### Calculated maximum gap near the Fermi level and change in volume per atom across point defects in crystals that contain selenium

The table lists 11 point defects in crystals that contain selenium. For each one it gives the maximum gap near the Fermi level and change in volume per atom. All values were calculated with r2SCAN+rVV10 in the unnamed plane-wave code.

```
crystal	crystal structure	defect	max. gap near the Fermi level (eV)	change in volume (%)
BeCd3Se2S2	Cmm2	In-doped, cell of 32 atoms	1.4	4.17
WMo2Te4Se2	P-6m2	Sb-doped, cell of 36 atoms	0.3	3.09
CuBSe2	I-42d	I-doped, cell of 32 atoms	0.7	2.29
CdAg2SnSeS3	Cm	16.7% Cl	0.3	2.05
Ga2Se3	I4_1md	Bi-doped, cell of 40 atoms	1.3	1.58
HfSe2	CdI2 type	11.1% Te	1.0	1.37
AlGa7Se5S3	P3m1	In-doped, cell of 48 atoms	1.5	0.84
MoSe2	P6_3/mmc	Cu-doped, cell of 24 atoms	0.4	0.77
Ge4TeSe2S	Pm	Sb-doped, cell of 32 atoms	0.4	-0.75
Ag2HgSiSe2S2	C2	O-doped, cell of 32 atoms	0.8	-2.55
HgSe	P3_221	Pt-doped, cell of 24 atoms	0.5	-3.34
```

In-doped BeCd3Se2S2 has the largest change in volume per atom in the table, at 4.17 %. Pt-doped HgSe has the smallest, at -3.34 %. The change in volume per atom and the maximum gap near the Fermi level vary here without a clear connection.